# Mean nearest-neighbour distance and density in a set of crystals of three elements

Below you'll find mean nearest-neighbour distance and density of 10 crystals of three elements, as calculated with SevenNet-0+D3(BJ) in SevenNet.

\begin{tabular}{lrr}
\hline
crystal & mean nearest-neighbour distance (Å) & density (g/cm³) \\
\hline
HfSiO4 (I-4m2) & 1.839 & 6.521 \\
LiAsO2 (P3m1) & 1.912 & 3.729 \\
GeSnO4 (P-42\_1m) & 1.937 & 6.460 \\
HfTi3O8 (P2/c) & 1.949 & 5.121 \\
LaTaO4 (Cmc2\_1) & 2.030 & 7.736 \\
KNbO3 (R3m) & 2.093 & 4.479 \\
Al2SbAs (P3m1) & 2.496 & 4.045 \\
Ga4Sb3P (P-4m2) & 2.545 & 5.362 \\
ZnCdTe2 (P3m1) & 2.692 & 5.734 \\
BiSbTe3 (R3m) & 3.060 & 7.305 \\
\hline
\end{tabular}

LaTaO4 has the highest density here (7.736 g/cm³), and LiAsO2 the lowest (3.729 g/cm³). There's no obvious connection between density and mean nearest-neighbour distance in these numbers.